# Calculated minimum direct gap and effective electron mass for crystals that contain selenium

The 6 crystals that contain selenium in this table are compared by minimum direct gap and effective electron mass. The calculations used PBE and were run in FLEUR. The structures were not relaxed with the method used here but were obtained earlier with rev-vdW-DF2. The mean atomic mass follows from the formula of each crystal and therefore does not depend on the calculations.

| crystal | structure | minimum direct gap (eV) | mean atomic mass (u) | electron mass (mₑ) |
|---|---|---|---|---|
| WMoTe2Se2 | P-6m2 | 0.440 | 115.49 | 0.692 |
| MoTeSe | P-6m2 | 0.586 | 100.84 | 0.703 |
| Mo4Te2SeS5 | Cm | 0.732 | 73.19 | 0.680 |
| Sc2Ge2Se5 | P-3m1 | 0.767 | 70.00 | 0.244 |
| MoTeSe | P6_3mc | 1.243 | 100.84 | 0.530 |
| WSe2 | P6_3/mmc | 1.523 | 113.93 | 0.482 |

MoTeSe (P-6m2) has the largest effective electron mass in the table (0.703 mₑ). The smallest effective electron mass is found for Sc2Ge2Se5 (0.244 mₑ). Crystals with a larger effective electron mass tend to have a smaller minimum direct gap. The tendency does not hold for MoTeSe (P-6m2) and WMoTe2Se2. The effective electron mass of MoTeSe (P-6m2), 0.703 mₑ, is larger than that of WMoTe2Se2, 0.692 mₑ, but its minimum direct gap, 0.586 eV, is larger than the 0.440 eV of WMoTe2Se2.